We calculated maximum atomic spin moment, gap between filled and empty levels, outward shift of the neighbours and defect formation energy for 7 oxygen vacancies with PBEsol, using the unnamed plane-wave code. The table gives the results.

\begin{tabular}{lrrrrrr}
\hline
crystal & crystal structure & defect & max. spin moment of an atom (μB) & gap between filled and empty levels (eV) & mean outward shift of neighbours (Å) & defect formation energy (eV) \\
\hline
Mg2VO3 & Immm & O vacancy (site 2 of 2), cell of 47 atoms & 2.06 & 1.10 & -0.04 & 5.79 \\
La2ReO5 & P4/n & O vacancy (site 3 of 4), cell of 31 atoms & 0.00 & 0.00 & 0.18 & 5.04 \\
V2Mn2O7 & C2/m & O vacancy (3-fold site), cell of 32 atoms & 3.74 & 0.00 & 0.25 & 4.50 \\
MgMn4O6 & P-1 & O vacancy (site 3 of 3), cell of 32 atoms & 3.74 & 0.35 & -0.01 & 4.39 \\
NaV3O8 & P2\_1/m & O vacancy (site 1 of 8), cell of 47 atoms & 0.25 & 0.00 & 0.03 & 3.87 \\
VSeO4 & P2\_1/c & O vacancy (next to 1 Se and 2 V), cell of 47 atoms & 0.67 & 0.19 & -0.06 & 3.45 \\
NbVO5 & Cm & O vacancy (next to 1 Nb and 2 V), cell of 27 atoms & 0.55 & 0.02 & -0.02 & 2.48 \\
\hline
\end{tabular}

The O vacancy in V2Mn2O7 has the largest outward shift of the neighbours in the table, 0.25 Å. The smallest outward shift of the neighbours, −0.06 Å, belongs to the O vacancy in VSeO4. Where the outward shift of the neighbours is larger, the gap between filled and empty levels is mostly smaller. Against this tendency, the O vacancy in Mg2VO3 has a larger outward shift of the neighbours than the O vacancy in VSeO4 (−0.04 Å against −0.06 Å) and still a larger gap between filled and empty levels (1.10 eV against 0.19 eV).

The defects are neutral, and their energies are for atoms exchanged with the pure elements.